Table of surface energy, electron affinity, band gap and ionisation energy for films that contain fluorine

This table covers 7 films that contain fluorine. It gives their surface energy, electron affinity, band gap and ionisation energy, calculated with r2SCAN. The program was GPAW 26.7.0.

```json
[
  {"crystal": "MgF2(001)", "crystal structure": "rutile", "film": "4.5 Å", "surface energy (J/m²)": 1.24, "electron affinity (eV)": 1.4, "band gap (eV)": 6.6, "ionisation energy (eV)": 7.94},
  {"crystal": "LuOF(0001)", "crystal structure": "R-3m", "film": "18.6 Å", "surface energy (J/m²)": 1.21, "electron affinity (eV)": 1.7, "band gap (eV)": 5.1, "ionisation energy (eV)": 6.77},
  {"crystal": "BaClF(100)", "crystal structure": "P4/nmm", "film": "8.7 Å", "surface energy (J/m²)": 0.48, "electron affinity (eV)": 0.7, "band gap (eV)": 5.9, "ionisation energy (eV)": 6.59},
  {"crystal": "PbClF(11-20)", "crystal structure": "P6_3/mmc", "film": "8.5 Å", "surface energy (J/m²)": 0.28, "electron affinity (eV)": 2.6, "band gap (eV)": 4.3, "ionisation energy (eV)": 6.98},
  {"crystal": "SrF2(111)", "crystal structure": "fluorite", "film": "16.6 Å", "surface energy (J/m²)": 0.43, "electron affinity (eV)": 0.9, "band gap (eV)": 7.2, "ionisation energy (eV)": 8.11},
  {"crystal": "K2SiF6(110)", "crystal structure": "Fm-3m", "film": "5.7 Å", "surface energy (J/m²)": 0.21, "electron affinity (eV)": 0.8, "band gap (eV)": 7.9, "ionisation energy (eV)": 8.71},
  {"crystal": "NaMgF3(001)", "crystal structure": "Pnma", "film": "5.3 Å", "surface energy (J/m²)": 0.73, "electron affinity (eV)": 1.6, "band gap (eV)": 6.6, "ionisation energy (eV)": 8.18}
]
```

In most cases a higher ionisation energy goes with a larger band gap. This is a tendency, not a law. Not every pair fits. For PbClF(11-20) the ionisation energy is 6.98 eV and the band gap is 4.3 eV. For BaClF(100) they are 6.59 eV and 5.9 eV. The band gap of PbClF(11-20) is smaller, although its ionisation energy is higher. The band gap ranges from 4.3 eV for PbClF(11-20) to 7.9 eV for K2SiF6(110).